### Table of density, maximum zone-centre phonon frequency without LO shift and minimum optical phonon frequency for crystals that contain silver

The table holds 8 crystals that contain silver with their density, maximum zone-centre phonon frequency without LO shift and minimum optical phonon frequency, all calculated with SevenNet-0 using SevenNet 0.13.0.

| crystal | density (g/cm³) | max. phonon at Γ, no LO shift (cm⁻¹) | min. optical phonon at Γ (cm⁻¹) |
|---|---|---|---|
| AgHgO (half-Heusler) | 10.582 | 96.4 | -94.45 |
| CuAgSn2 (P3m1) | 7.874 | 127.8 | 26.61 |
| CuAg5Sn2 (Pm) | 9.343 | 147.2 | 51.51 |
| In2NiAgPd (P3m1) | 9.015 | 189.3 | 66.48 |
| TiCo2Ag (P-6m2) | 8.113 | 296.7 | 68.83 |
| Al5CuAg (P-6m2) | 4.553 | 311.6 | 21.95 |
| SrAgOF (P4/nmm) | 5.913 | 365.4 | -146.43 |
| Li2AgF6 (P-42_1m) | 3.484 | 474.5 | 21.34 |

On the whole the density falls as the maximum zone-centre phonon frequency without LO shift rises, with some exceptions. Compare In2NiAgPd and CuAgSn2. The maximum zone-centre phonon frequency without LO shift of In2NiAgPd is higher (189.3 cm⁻¹ against 127.8 cm⁻¹), and still its density is higher (9.015 g/cm³ against 7.874 g/cm³). AgHgO has the highest density in the table (10.582 g/cm³), and Li2AgF6 has the lowest density (3.484 g/cm³). I have written imaginary phonon frequencies as negative values in the table. A structure with any of them is not stable in this form.